Below are 6 iron-doped crystals with their distance to the site's neighbours and change in volume per atom. The values come from calculations with PET-OMat-S, run in UPET 0.3.1.

<table>
<tr><th>crystal</th><th>crystal structure</th><th>defect</th><th>mean distance to neighbours (Å)</th><th>change in volume (%)</th></tr>
<tr><td>W2B</td><td>I4/mcm</td><td>Fe-doped, −2% biaxial strain in the (001) plane, cell of 24 atoms</td><td>2.713</td><td>−1.072</td></tr>
<tr><td>BaHfSO2</td><td>P4mm</td><td>Fe-doped, cell of 40 atoms</td><td>2.104</td><td>−0.870</td></tr>
<tr><td>Al2CoRu</td><td>Heusler</td><td>Fe-doped, cell of 32 atoms</td><td>2.501</td><td>−0.842</td></tr>
<tr><td>Ga3InAs4</td><td>R3m</td><td>Fe-doped, cell of 32 atoms</td><td>2.429</td><td>−0.762</td></tr>
<tr><td>AlGaAsP</td><td>R3m</td><td>Fe-doped, cell of 28 atoms</td><td>2.367</td><td>−0.590</td></tr>
<tr><td>CoF2</td><td>P4_2/mnm</td><td>Fe-doped, cell of 24 atoms</td><td>2.100</td><td>0.722</td></tr>
</table>

- In general, the larger the change in volume per atom, the smaller the distance to the site's neighbours.
- Not every pair fits. For Fe-doped Ga3InAs4 the change in volume per atom is −0.762 %, for Fe-doped BaHfSO2 it is −0.870 %, so Fe-doped Ga3InAs4 has the larger change in volume per atom. Its distance to the site's neighbours, 2.429 Å, is still larger than that of Fe-doped BaHfSO2, 2.104 Å.
- The distance to the site's neighbours ranges from 2.100 Å for Fe-doped CoF2 to 2.713 Å for Fe-doped W2B.